Calculated elastic constant C11 and Young's modulus of crystals of space group R3m that contain sulfur

The table below lists the elastic constant C11 and Young's modulus of 10 crystals of space group R3m that contain sulfur. All values were calculated with PET-OMAD-S in UPET.

| crystal | C11 (GPa) | Young's modulus (GPa) |
|---|---|---|
| Hg4Te2SeS | 64.95 | 33.58 |
| Mg4Te2SeS | 62.25 | 36.09 |
| Cd8TeSe4S3 | 76.90 | 39.27 |
| MgHg4S5 | 83.53 | 40.48 |
| Cd4Te2SeS | 69.62 | 40.57 |
| LiAlS2 | 91.88 | 51.25 |
| GeSnSeS | 90.70 | 65.26 |
| Zn4Te2SeS | 95.32 | 68.98 |
| Hf4SeS7 | 84.78 | 70.59 |
| Zn2SeS | 118.10 | 79.95 |

- The Young's modulus and the elastic constant C11 tended to rise together: where the Young's modulus was higher, the elastic constant C11 was usually higher as well.
- This did not hold for Hf4SeS7 and LiAlS2. The Young's modulus of Hf4SeS7, 70.59 GPa, exceeded that of LiAlS2, 51.25 GPa, but the elastic constant C11 of Hf4SeS7 was lower, at 84.78 GPa against 91.88 GPa.
- For the series Zn4Te2SeS 68.98 GPa, Cd4Te2SeS 40.57 GPa, Hg4Te2SeS 33.58 GPa, which differed only in one element taken from successive periods of the same group, the Young's modulus decreased each time.